We calculate the band gap and electron affinity of 11 films with (001) faces with PBE in GPAW 26.7.0, and the table below gives the results.

| crystal | crystal structure | film | band gap (eV) | electron affinity (eV) |
|---|---|---|---|---|
| GeSnO4(001) | P2/c | 10.1 Å | 0.7 | 6.628 |
| BaF2(001) | Pnma | 8.0 Å | 5.9 | 1.058 |
| LuNbO4(001) | P2_1 | 10.7 Å | 2.5 | 1.319 |
| CsGaS2(001) | C2/c | 11.1 Å | 2.6 | 2.591 |
| GeO2(001) | C2/m | 19.2 Å | 1.4 | 5.921 |
| CaSe(001) | rock salt | 17.9 Å | 2.2 | 2.613 |
| Si(001) | Ia-3 | 10.0 Å, H-capped | 0.4 | 3.877 |
| SiGe2Sn(001) | C2/m | 21.3 Å, H-capped | 0.2 | 4.184 |
| ZrTiO4(001) | – | 8 Å, O at the surface | 2.5 | 3.733 |
| Sc4InN5(001) | I4/m | 4.5 Å | 1.5 | 2.408 |
| SiO2(001) | rutile | 4.0 Å | 1.9 | 5.145 |

The band gap is largest for BaF2(001), at 5.9 eV, and smallest for SiGe2Sn(001), at 0.2 eV. In most cases, a larger band gap goes with a smaller electron affinity.

ZrTiO4(001) and Sc4InN5(001) go against this tendency. The band gap of ZrTiO4(001) is larger (2.5 eV against 1.5 eV), yet its electron affinity is larger (3.733 eV against 2.408 eV). The mean band gap comes to 0.8 eV for the 3 crystals that contain germanium and to 2.4 eV for the others.